# Table of effective hole mass, mean nearest-neighbour distance, band gap and effective electron mass for single layers

For 14 single layers, the effective hole mass, mean nearest-neighbour distance, band gap and effective electron mass below were calculated with PBE using GPAW 26.7.0.

| crystal | hole mass (mₑ) | mean nearest-neighbour distance (Å) | band gap (eV) | electron mass (mₑ) |
|---|---|---|---|---|
| PbCl2 | 1.926 | 2.9385 | 3.038 | 0.4 |
| InCl | 0.684 | 2.8520 | 2.764 | 0.4 |
| AsI3 | 1.386 | 2.8941 | 2.245 | 0.5 |
| PtO2 | 2.745 | 2.0474 | 1.660 | 1.6 |
| Ge3Pb5Se8 | 0.289 | 2.6867 | 1.174 | 0.9 |
| Ga8Te3SeS4 | 0.197 | 2.4848 | 1.155 | 0.2 |
| Ge5Sn3Se5S3 | 0.357 | 2.5588 | 0.831 | 0.3 |
| Ga3P2N | 0.712 | 2.0251 | 0.824 | 0.1 |
| Hf2SnSeS5 | 0.292 | 2.5626 | 0.794 | 0.5 |
| Cd2PI | 0.126 | 2.6300 | 0.583 | 0.1 |
| ZrTiSnS6 | 0.273 | 2.4874 | 0.536 | 0.5 |
| HfSn2Se3S3 | 0.228 | 2.6040 | 0.452 | 0.4 |
| Hf2TiSeS5 | 0.218 | 2.5040 | 0.448 | 0.6 |
| ZrSn2Se3S3 | 0.222 | 2.6031 | 0.420 | 0.4 |

- The effective hole mass ranges from 0.126 mₑ for Cd2PI to 2.745 mₑ for PtO2.
- Crystals with a larger band gap mostly have a larger effective hole mass.
- The tendency fails for Ga8Te3SeS4 compared with ZrTiSnS6: band gap 1.155 eV against 0.536 eV, yet effective hole mass 0.197 mₑ against 0.273 mₑ, so its effective hole mass is smaller despite its larger band gap.
- Mean effective hole mass: 0.255 mₑ for the 7 crystals that contain sulfur, 1.124 mₑ for the rest.